# Table of distance to the site's neighbours and change in volume per atom for point defects in crystals that contain zinc

Calculations with AM05 in Quantum ESPRESSO provided the distance to the site's neighbours and change in volume per atom of the 6 point defects in crystals that contain zinc in the table.

| crystal | crystal structure | defect | mean distance to neighbours (Å) | change in volume (%) |
|---|---|---|---|---|
| MgZn2CdO4 | P3m1 | 12.5% N | 2.04 | -0.6 |
| ZnS | wurtzite | 25% P | 2.35 | -0.4 |
| Zn3Al2S6 | R3 | 16.7% P | 2.33 | 0.4 |
| TiZnIr2 | Heusler | 25% W | 2.63 | 1.3 |
| Zn6TeSeS4 | P3m1 | 16.7% Al | 2.37 | 1.5 |
| MgZnSe2 | P6_3mc | 25% Sb | 2.90 | 2.7 |

With some exceptions, the crystals with a larger distance to the site's neighbours are also those with a larger change in volume per atom. Compared with Zn3Al2S6 with 16.7% P, ZnS with 25% P has a larger distance to the site's neighbours (2.35 Å against 2.33 Å) and nevertheless a smaller change in volume per atom (-0.4 % against 0.4 %). For ZnS with 25% P and Zn6TeSeS4 with 16.7% Al, the distance to the site's neighbours differs only slightly (2.35 Å against 2.37 Å), whereas the change in volume per atom differs considerably (-0.4 % against 1.5 %).